**A table of minimum direct gap, density and volume per atom for crystals that contain lanthanum**

Here we look at 10 crystals that contain lanthanum. For each of them the table gives the minimum direct gap, density and volume per atom, calculated with PBE in VASP.

| crystal | minimum direct gap (eV) | density (g/cm³) | volume per atom (Å³) |
|---|---|---|---|
| LiLaTiO4 (P4/nmm) | 2.42 | 4.89 | 12.5 |
| La4HfTi3O14 (R-3m) | 2.94 | 6.21 | 13.4 |
| CaLiLaHf3O9 (P3m1) | 3.59 | 6.83 | 14.0 |
| LaAlBi2O6 (R3) | 2.88 | 7.64 | 14.8 |
| LaLuO3 (cubic perovskite) | 2.37 | 7.98 | 15.1 |
| La3ScO6 (Amm2) | 3.81 | 5.82 | 15.9 |
| La2SnPbO6 (I4/m) | 1.57 | 7.29 | 15.9 |
| La2O3 (C2/m) | 3.73 | 6.40 | 16.9 |
| LaSO (Cmce) | 2.00 | 5.27 | 19.6 |
| LaAuO2 (R-3m) | 2.71 | 7.77 | 19.7 |

The minimum direct gap of La3ScO6, 3.81 eV, is the largest in the table, while that of La2SnPbO6, 1.57 eV, is the smallest. For these crystals the density does not follow the minimum direct gap in any clear way.